## Ionisation energy and minimum direct gap of films that contain arsenic

Here are the calculated ionisation energy and minimum direct gap of 6 films that contain arsenic. Method: LDA, run in SIESTA 5.4.2. The relaxed structures come from HSE06.

```
crystal          crystal structure    film  ionisation energy (eV)  minimum direct gap (eV)
BaMg2As2(11-20)              P-3m1  13.4 Å                   3.942                     1.27
ZnInAsTe(11-20)                R3m  10.7 Å                   5.163                     0.79
Al2BAs3(010)                  Imm2  22.8 Å                   4.787                     0.84
GaAlAs2(110)                 I-42d  18.0 Å                   5.193                     1.30
SrMg2As2(10-11)              P-3m1  13.5 Å                   3.813                     1.49
ZnInAsSe(11-20)                R3m   4.2 Å                   5.574                     2.08
```

ZnInAsSe(11-20) has the largest minimum direct gap, at 2.08 eV. ZnInAsTe(11-20) has the smallest minimum direct gap, at 0.79 eV. Sorted by minimum direct gap, the crystals show no clear pattern in ionisation energy.